Films with (11-20) faces: ionisation energy, band gap and electron affinity

This table collects ionisation energy, band gap and electron affinity for 6 films with (11-20) faces, each calculated with WC in GPAW. The crystal structures were relaxed beforehand with HSE06.

\begin{tabular}{lrrrrr}
\hline
crystal & crystal structure & film & ionisation energy (eV) & band gap (eV) & electron affinity (eV) \\
\hline
AlBPN(11-20) & P3m1 & 6.3 Å & 5.315 & 1.859 & 3.46 \\
MgZn2P2(11-20) & P-3m1 & 7.8 Å & 4.647 & 0.869 & 3.78 \\
CsIBr2(11-20) & R-3m & 16.1 Å & 5.858 & 1.865 & 3.99 \\
GaSiO3(11-20) & P-31m & 7.0 Å & 7.257 & 3.190 & 4.07 \\
MgSnPbSe3(11-20) & P3m1 & 6.2 Å & 4.631 & 0.491 & 4.14 \\
GaBiTeO6(11-20) & P312 & 10.4 Å & 6.950 & 2.195 & 4.75 \\
\hline
\end{tabular}

Ionisation energy and band gap put the crystals in one and the same order, with no exception.